Here you find 9 films that contain potassium with their minimum direct gap, electron affinity and ionisation energy, each calculated with LDA in CP2K 2026.2. The structures come from an earlier relaxation with PBEsol, not with the method used here.

\begin{tabular}{lrrrrr}
\hline
crystal & crystal structure & film & minimum direct gap (eV) & electron affinity (eV) & ionisation energy (eV) \\
\hline
KBrF6(11-20) & R-3 & 3.8 Å & 3.807 & 5.131 & 8.91 \\
KTi2AlO6(110) & Amm2 & 6.4 Å & 0.499 & 3.592 & 4.08 \\
KAlTe2(101) & I4/mcm & 10.7 Å & 1.849 & 3.132 & 4.91 \\
KTlCl2(10-10) & P-3m1 & 7.5 Å & 3.554 & 2.810 & 6.34 \\
KLaTi2O6(100) & I-42m & 5.5 Å & 3.138 & 2.284 & 5.33 \\
K3Sb(0001) & P6\_3/mmc & 10.7 Å & 0.566 & 2.050 & 2.56 \\
KLaTiO4(100) & P4/nmm & 7.6 Å & 2.912 & 2.007 & 4.88 \\
K3Na2Cl5(010) & Immm & 9.1 Å & 4.776 & 1.742 & 6.52 \\
KF(110) & rock salt & 20.6 Å & 4.876 & 1.034 & 5.91 \\
\hline
\end{tabular}

The ionisation energy ranges from 2.56 eV for K3Sb(0001) up to 8.91 eV for KBrF6(11-20). Sort the table by ionisation energy, and the minimum direct gap mostly increases along with it. KBrF6(11-20) does not fit this tendency: its ionisation energy is higher than that of KF(110) (8.91 eV against 5.91 eV), yet its minimum direct gap is smaller, 3.807 eV against 4.876 eV.